## On the distance to the site's neighbours, change in volume per atom and substitution energy of point defects in crystals that contain gallium

The following table lists 10 point defects in crystals that contain gallium together with their distance to the site's neighbours, change in volume per atom and substitution energy, values that were obtained from PBE calculations carried out in the unnamed code.

| crystal | crystal structure | defect | mean distance to neighbours (Å) | change in volume (%) | substitution energy (eV) |
|---|---|---|---|---|---|
| Ga4FeAgSe8 | C2 | Br-doped, cell of 28 atoms | 2.7476 | 1.8 | -0.384 |
| GaCd2CuS4 | I-42m | Ag-doped, cell of 40 atoms | 2.5623 | 1.4 | 0.139 |
| Ga5InN6 | P3m1 | O-doped, cell of 36 atoms | 2.0759 | 1.1 | -1.248 |
| GaCuSiO4 | Cc | Mn-doped, cell of 42 atoms | 2.0478 | 0.6 | -1.095 |
| La3Ga2In3Tl | P3 | Cd-doped, cell of 27 atoms | 3.2439 | 1.0 | 0.538 |
| Ga7Sb3As4 | R3 | N-doped, cell of 28 atoms | 2.0729 | -4.8 | 1.310 |
| Al3Ga2InN6 | P1 | Mn-doped, cell of 36 atoms | 1.9960 | 0.6 | 3.385 |
| ScAlGa4N6 | Cm | S-doped, cell of 36 atoms | 2.3453 | 4.0 | 2.654 |
| Ti4Al3Ga | Pmmm | Nb-doped, cell of 32 atoms | 2.8455 | 0.2 | 0.178 |
| AlGaIn2O6 | P-6m2 | Zr-doped, cell of 30 atoms | 2.1639 | 0.9 | -3.795 |

No clear relation between the substitution energy and the change in volume per atom emerges from these results. Averaging the substitution energy separately gives 1.597 eV for the 3 crystals that contain nitrogen and -0.444 eV for the rest of the table. Within this set, Mn-doped Al3Ga2InN6 has the highest substitution energy, at 3.385 eV, whereas Zr-doped AlGaIn2O6 has the lowest substitution energy, at -3.795 eV.

Here the defects carry no charge, and their energies are defined with respect to atoms exchanged with the pure elements.